Computed substitution energy and density of states near the Fermi level of point defects in crystals that contain sulfur

Below you will find substitution energy and density of states near the Fermi level of 10 point defects in crystals that contain sulfur. The numbers come from r2SCAN calculations run in VASP 6.6.1.

| crystal | crystal structure | defect | substitution energy (eV) | DOS within 0.4 eV of the Fermi level (states/eV per atom) |
|---|---|---|---|---|
| ThSiS | I4/mmm | As-doped, cell of 30 atoms | -1.0 | 0.208 |
| Nb3S4 | P6_3/m | P-doped, cell of 28 atoms | 0.6 | 0.387 |
| PaSO | half-Heusler | As-doped, cell of 24 atoms | 2.1 | 1.327 |
| Co9S8 | Fm-3m | Cu-doped, cell of 34 atoms | 1.2 | 0.505 |
| TiS | WC type | W-doped, cell of 36 atoms | 3.1 | 0.344 |
| CuAsS | Pnma | Mn-doped, cell of 24 atoms | -0.2 | 0.131 |
| NbW2S6 | – | Cl-doped, sheet, cell of 45 atoms | -0.3 | 0.272 |
| Ni3S4 | Fd-3m | Cu-doped, cell of 28 atoms | 0.5 | 0.588 |
| V5S4 | I4/m | Se-doped, cell of 27 atoms | 0.8 | 0.603 |
| Cd4TeS3 | R-3m | Al-doped, cell of 32 atoms | -0.4 | 0.096 |

In most cases a higher substitution energy goes along with a higher density of states near the Fermi level. W-doped TiS and Cu-doped Ni3S4 are a case where it does not hold. W-doped TiS has 3.1 eV for substitution energy and Cu-doped Ni3S4 has 0.5 eV, yet the density of states near the Fermi level of W-doped TiS is lower, at 0.344 states/eV per atom against 0.588 states/eV per atom. W-doped TiS comes out on top for substitution energy with 3.1 eV, while As-doped ThSiS sits at the bottom with -1.0 eV.

Quick note on the defects: they are neutral, and the energies assume exchange of atoms with the pure elements.